Density of states near the Fermi level and Fermi velocity of crystals that contain platinum

Below are density of states near the Fermi level and Fermi velocity of 14 crystals that contain platinum. The values come from r2SCAN calculations run in VASP 6.6.1. Structures were relaxed beforehand with PBEsol. Unlike the other columns, mean atomic mass is fixed by the formula.

| crystal | DOS within 0.2 eV of the Fermi level (states/eV per atom) | mean atomic mass (u) | mean Fermi velocity (×10⁵ m/s) |
|---|---|---|---|
| PtMoSi (half-Heusler) | 1.2 | 106.4 | 2.5 |
| CuAgPt2 (Heusler) | 0.9 | 140.4 | 3.1 |
| Fe3Pt (Cu3Au type) | 1.0 | 90.7 | 3.2 |
| TiPt (Pmma) | 0.8 | 121.5 | 3.8 |
| Zr2CuPt (P4/mmm) | 0.8 | 110.3 | 3.9 |
| Zr2NiPt (Amm2) | 0.5 | 109.1 | 3.9 |
| CuPt (Amm2) | 0.7 | 129.3 | 5.0 |
| LaPt (Cmcm) | 0.7 | 167.0 | 5.6 |
| InAgPt2 (P4/mmm) | 0.2 | 153.2 | 6.4 |
| InCuPt2 (P4/mmm) | 0.3 | 142.1 | 6.8 |
| PtSb (NiAs type) | 0.4 | 158.4 | 8.3 |
| Cu2AgPt (R3m) | 0.3 | 107.5 | 9.3 |
| PtSn (NiAs type) | 0.3 | 156.9 | 10.4 |
| ZnGaAgPt (F-43m) | 0.3 | 109.5 | 11.1 |

Fermi velocity and density of states near the Fermi level tend to move in opposite directions: where Fermi velocity is higher, density of states near the Fermi level is usually lower. An exception: Cu2AgPt has a higher Fermi velocity than InAgPt2 (9.3 ×10⁵ m/s, 6.4 ×10⁵ m/s), while its density of states near the Fermi level of 0.3 states/eV per atom is higher than the 0.2 states/eV per atom of InAgPt2. Of all entries, PtMoSi shows the highest density of states near the Fermi level (1.2 states/eV per atom) and InAgPt2 the lowest (0.2 states/eV per atom).